Listed below are 9 crystals of space group Pmn2_1 that contain arsenic and their formation energy and volume per atom, each computed in VASP with PBE.

```
crystal      formation energy (eV/atom)  volume per atom (Å³)
Tl2Ag2AsCl                        -0.22                  29.1
Rb6KMnAs4                         -0.27                  37.3
GaNi2As                           -0.34                  13.8
Er2CoNi6As4                       -0.64                  14.5
Ni2SiAs                           -0.35                  13.3
Ga6BiSbAs4                        -0.21                  26.3
InNi2As                           -0.24                  15.5
AlNi2As                           -0.41                  13.6
Ag2As2PBr                          0.05                  25.9
```

In general, the volume per atom is larger where the formation energy is higher. Compare Ag2As2PBr and Rb6KMnAs4: the formation energy is higher for Ag2As2PBr (0.05 eV/atom against -0.27 eV/atom), whereas the volume per atom of Ag2As2PBr is smaller (25.9 Å³ against 37.3 Å³). This does not follow the tendency. For Ni2SiAs and Er2CoNi6As4, the tendency is not followed either. Ni2SiAs is found to have the higher formation energy of the two (-0.35 eV/atom and -0.64 eV/atom, respectively), whereas the volume per atom calculated for Ni2SiAs (13.3 Å³) is smaller than that calculated for Er2CoNi6As4 (14.5 Å³). Separating the 5 crystals that contain nickel from the others gives mean volumes per atom of 14.1 Å³ and 29.6 Å³, respectively.